# Crystals of space group P-62m that contain nickel, calculated formation energy and density of states near the Fermi level

Each row gives the formation energy and density of states near the Fermi level of one of 6 crystals of space group P-62m that contain nickel, as calculated with r2SCAN in the unnamed plane-wave code.

```
crystal  formation energy (eV/atom)  DOS within 0.2 eV of the Fermi level (states/eV per atom)
TiGaNi                      −0.5866                                                       0.51
Al2Ni                       −0.4457                                                       0.36
ThNiPb                      −0.3934                                                       0.61
NiRu2                        0.1342                                                       1.13
TiCdNi                      −0.0711                                                       0.97
ThInNi                      −0.5259                                                       0.51
```

Where the formation energy is higher, the density of states near the Fermi level is mostly higher too. Compare Al2Ni with TiGaNi: formation energy −0.4457 eV/atom against −0.5866 eV/atom, density of states near the Fermi level 0.36 states/eV per atom against 0.51 states/eV per atom. The formation energy of Al2Ni is higher, yet its density of states near the Fermi level is lower.